For 13 crystals of two elements I ran LDA+U calculations in SIESTA 5.4.2. The table shows the resulting volume per atom and band gap. The mean atomic mass isn't a calculated result. It follows directly from the formula.

| crystal | volume per atom (Å³) | band gap (eV) | mean atomic mass (u) |
|---|---|---|---|
| TiO2 (P4_2/mnm) | 10.346 | 2.11 | 27 |
| NiO (rock salt) | 8.834 | 1.22 | 37 |
| SnO2 (Pbcn) | 11.853 | 1.02 | 50 |
| MoO3 (Ama2) | 14.779 | 1.32 | 36 |
| SnO2 (rutile) | 12.188 | 0.60 | 50 |
| ZnF2 (rutile) | 11.115 | 3.90 | 34 |
| NiF2 (rutile) | 10.547 | 3.60 | 32 |
| ZnO (rock salt) | 9.316 | 1.28 | 41 |
| TiO2 (Pbcn) | 10.179 | 2.79 | 27 |
| MnO (R-3m) | 10.521 | 1.80 | 35 |
| MnF2 (rutile) | 12.531 | 3.26 | 31 |
| SiO2 (Pbcn) | 7.544 | 5.96 | 20 |
| FeF2 (rutile) | 11.582 | 2.11 | 31 |

As a rough trend, the entries with a larger band gap have a lower mean atomic mass. It doesn't hold for every pair. For ZnF2 I get a band gap of 3.90 eV and a mean atomic mass of 34 u, for TiO2 (P4_2/mnm) a band gap of 2.11 eV and a mean atomic mass of 27 u, so ZnF2 has the larger band gap but its mean atomic mass is higher. I get the largest band gap for SiO2, 5.96 eV, and the smallest band gap for SnO2 (rutile), 0.60 eV.